**The elastic constant C11, maximum zone-centre phonon frequency without LO shift and elastic constant C13 of crystals that contain silicon**

The values in the table come from PBEsol calculations in VASP and give the elastic constant C11, maximum zone-centre phonon frequency without LO shift and elastic constant C13 of 15 crystals that contain silicon.

| crystal | C11 (GPa) | max. phonon at Γ, no LO shift (cm⁻¹) | C13 (GPa) |
|---|---|---|---|
| Si5SnN8 (R-3m) | 584 | 903.7 | 101.5 |
| CrSi2 (P6_222) | 434 | 483.4 | 111.8 |
| WMoSi4 (P4/mmm) | 426 | 442.1 | 98.3 |
| Co3PtSi4 (R3) | 352 | 406.4 | 170.0 |
| WMoSiGe (P3m1) | 286 | 432.9 | 188.2 |
| HfCo2Si (P4/mmm) | 276 | 356.0 | 149.8 |
| ZrPd2Si2 (I4/mmm) | 222 | 530.8 | 150.9 |
| TiNiSi2 (P4/mmm) | 215 | 410.9 | 118.4 |
| CdSiCS (P3m1) | 207 | 644.8 | 59.4 |
| Si3Ge (P3m1) | 176 | 489.8 | 33.5 |
| Mg4SiGeO8 (P3m1) | 174 | 933.2 | 64.2 |
| Si7Sn (R3m) | 145 | 487.9 | 42.0 |
| ScTiSi (P4/nmm) | 142 | 327.1 | 63.5 |
| SrAl2Si2 (P-3m1) | 129 | 368.3 | 30.5 |
| Na2Zn2SiSe (P4mm) | 94 | 299.3 | 20.6 |

Crystals with a higher elastic constant C11 tend to have a higher elastic constant C13 as well, though the relation is not strict. Si5SnN8 and WMoSiGe go against this tendency: Si5SnN8 has the higher elastic constant C11 (584 GPa against 286 GPa), yet its elastic constant C13 is lower (101.5 GPa against 188.2 GPa). Si5SnN8 has the highest elastic constant C11 in the table, 584 GPa, and Na2Zn2SiSe has the lowest, 94 GPa.